## Data: effective electron mass and band gap of crystals that contain lithium

Below are effective electron mass and band gap for 9 crystals that contain lithium. The values were computed with r2SCAN, using GPAW. All crystal structures come from a prior relaxation with PBEsol.

```
crystal     structure  electron mass (mₑ)  band gap (eV)
LiTaO3         P4/mbm                0.47           2.91
Na7LiS4         P-43m                0.32           3.21
LiYF4          I4_1/a                0.64           8.97
Li8Se3O         Pm-3m                0.43           2.95
Li8PbO6           R-3                0.71           3.07
Li8Te3S         Pm-3m                0.34           2.83
Li2AlGaTe4        I-4                0.49           2.02
RbLiSe         P4/nmm                0.29           3.08
LiAlTe2         I-42d                0.38           2.71
```

Sorting by band gap gives no clear pattern in effective electron mass. The effective electron mass of Li8PbO6, 0.71 mₑ, is the largest in the table. That of RbLiSe, 0.29 mₑ, is the smallest.